## Crystals of four elements: elastic constant C12, minimum optical phonon frequency and elastic constant C44

This table contains 10 crystals of four elements. Their elastic constant C12, minimum optical phonon frequency and elastic constant C44 were not taken from experiment but calculated with MACE-MPA-0 in MACE 0.3.16.

| crystal | structure | C12 (GPa) | min. optical phonon at Γ (cm⁻¹) | C44 (GPa) |
|---|---|---|---|---|
| MnCoIrGe | F-43m | 210.34 | 149.7 | 95.9 |
| MnFeC2O6 | R-3 | 92.99 | 136.1 | 28.0 |
| Hf2InCuO6 | R3 | 145.34 | 82.2 | 39.9 |
| LiMg2Sc3In2 | P-4m2 | -0.09 | 62.6 | 55.0 |
| Zr4AlCdC2 | P-6m2 | 84.83 | 56.2 | 52.3 |
| CaGdCuO4 | I4mm | 62.85 | 49.8 | 72.2 |
| MgSnPbS3 | P3m1 | 37.36 | 44.7 | 36.7 |
| Al2Ga2Sb3As | R3m | 34.45 | 40.6 | 23.1 |
| YGaCu2O4 | P-3m1 | 85.41 | 39.4 | 17.7 |
| GdTiSO2 | P4/mmm | 132.23 | -184.9 | 14.9 |

Of all entries, MnCoIrGe has the highest elastic constant C44, at 95.9 GPa, and GdTiSO2 the lowest, at 14.9 GPa. The minimum optical phonon frequency and the elastic constant C44 largely increase together: the higher the elastic constant C44, the higher the minimum optical phonon frequency in most cases. One deviation is found for CaGdCuO4 and MnFeC2O6. The elastic constant C44 is 72.2 GPa for CaGdCuO4 and 28.0 GPa for MnFeC2O6, while the minimum optical phonon frequency is 49.8 cm⁻¹ and 136.1 cm⁻¹, so the minimum optical phonon frequency of CaGdCuO4 is lower despite its higher elastic constant C44.

A negative value in the frequency column is to be read as an imaginary frequency. It follows that the structure is not stable in this form.